**Crystals of space group R3m that contain selenium: calculated mean nearest-neighbour distance, elastic constant C13, elastic constant C11 and elastic constant C12**

Using the unnamed code at the PBEsol level, we have calculated the mean nearest-neighbour distance, elastic constant C13, elastic constant C11 and elastic constant C12 of 14 crystals of space group R3m that contain selenium. The results are collected in the table below.

| crystal | mean nearest-neighbour distance (Å) | C13 (GPa) | C11 (GPa) | C12 (GPa) |
|---|---|---|---|---|
| Mg2Zn3SeS4 | 2.3613 | 42.84 | 102.56 | 52.20 |
| Zn3Hg2SeS4 | 2.3946 | 46.29 | 94.58 | 50.59 |
| ZnHgSeS | 2.4025 | 43.00 | 94.12 | 46.91 |
| Zn5Cd2Se7 | 2.4636 | 38.54 | 90.43 | 45.43 |
| MnInAsSe | 2.5356 | 34.75 | 88.67 | 43.90 |
| Zn4CdTeSe4 | 2.4823 | 36.35 | 90.98 | 40.42 |
| CdPbTeSe | 2.9453 | 44.11 | 84.25 | 40.30 |
| InHgPSe | 2.5280 | 39.62 | 91.07 | 40.18 |
| Zn2TeSe | 2.4874 | 33.27 | 96.14 | 38.00 |
| Hg5Te2Se2S | 2.6669 | 33.45 | 69.82 | 37.75 |
| MgGaInSe4 | 2.5303 | 29.56 | 76.26 | 36.86 |
| Mg2Be2TeSe3 | 2.3735 | 32.43 | 83.18 | 33.66 |
| MgPb3Te2Se2 | 3.0043 | 39.06 | 80.33 | 31.73 |
| Mg2TeSe | 2.6274 | 27.99 | 62.33 | 31.36 |

In broad terms, the elastic constant C11 tends to be lower where the mean nearest-neighbour distance is larger. Comparing InHgPSe with Mg2Be2TeSe3 illustrates a departure from the trend. With a mean nearest-neighbour distance of 2.5280 Å against 2.3735 Å, InHgPSe might be expected to follow the pattern, yet its elastic constant C11 of 91.07 GPa is higher than the 83.18 GPa found for Mg2Be2TeSe3. A second counter-example is provided by CdPbTeSe and MgGaInSe4, where CdPbTeSe has the larger mean nearest-neighbour distance (2.9453 Å and 2.5303 Å, respectively) but its elastic constant C11 is higher (84.25 GPa and 76.26 GPa, respectively). The mean nearest-neighbour distance is largest for MgPb3Te2Se2, at 3.0043 Å, and smallest for Mg2Zn3SeS4, at 2.3613 Å.